**Crystals that contain cobalt compared by volume per atom and density**

This section collects volume per atom and density for 10 crystals that contain cobalt. The values are results of EAM calculations carried out with LAMMPS. Unlike the other columns, the mean atomic mass is taken from the formula and not from the calculations.

| crystal | structure | volume per atom (Å³) | mean atomic mass (u) | density (g/cm³) |
|---|---|---|---|---|
| AlCo | CsCl type | 10.94 | 42.96 | 6.5 |
| Fe8CoNi3 | P-3m1 | 11.43 | 56.81 | 8.3 |
| Fe2CoNi | R3m | 11.33 | 57.33 | 8.4 |
| Fe3CoNi4 | Pm | 11.21 | 57.66 | 8.5 |
| Co3Ni2Cu3 | P2/m | 11.31 | 60.60 | 8.9 |
| CoCu | I4_1/amd | 11.42 | 61.24 | 8.9 |
| TaCo2 | P6_3/mmc | 13.01 | 99.61 | 12.7 |
| FeCo2Pt | C2/m | 11.86 | 92.20 | 12.9 |
| Co2PdPt | C2/m | 13.01 | 104.84 | 13.4 |
| CoCuPt2 | P2/m | 12.86 | 128.16 | 16.5 |

There is a general tendency for the mean atomic mass to be higher in crystals whose volume per atom is larger. An exception is found in Fe8CoNi3 and Co3Ni2Cu3. The volume per atom is 11.43 Å³ for Fe8CoNi3 and 11.31 Å³ for Co3Ni2Cu3, so Fe8CoNi3 has the larger volume per atom, while its mean atomic mass, 56.81 u, is lower than that of Co3Ni2Cu3, 60.60 u.